### Table of density and formation energy for crystals of space group C2/m

For 9 crystals of space group C2/m, the density and formation energy were calculated with BEEF-vdW using VASP 6.6.1. The values are given below.

```
crystal,density (g/cm³),formation energy (eV/atom)
Ni2Pt2W,16.5,-0.198
Al4CoCu,4.6,-0.214
Zn6Se5S,5.8,-0.420
Zn2SeS,5.4,-0.467
Y2Si2Se7,4.1,-0.888
Y2Si2S7,2.8,-1.241
Sr2Sb2S3O2,4.4,-1.641
La2Si2O7,4.5,-3.263
Y2Si2O7,3.9,-3.315
```

Where a crystal has a higher density than another, its formation energy is in most cases higher as well. An exception is found for La2Si2O7 and Y2Si2Se7: La2Si2O7 has the higher density of the two (4.5 g/cm³ against 4.1 g/cm³), yet its formation energy is lower (−3.263 eV/atom against −0.888 eV/atom). Of the crystals listed, 4 contain silicon. Their mean density is 3.8 g/cm³, against 7.3 g/cm³ for the remainder. The lowest density is obtained for Y2Si2S7 (2.8 g/cm³) and the highest density for Ni2Pt2W (16.5 g/cm³).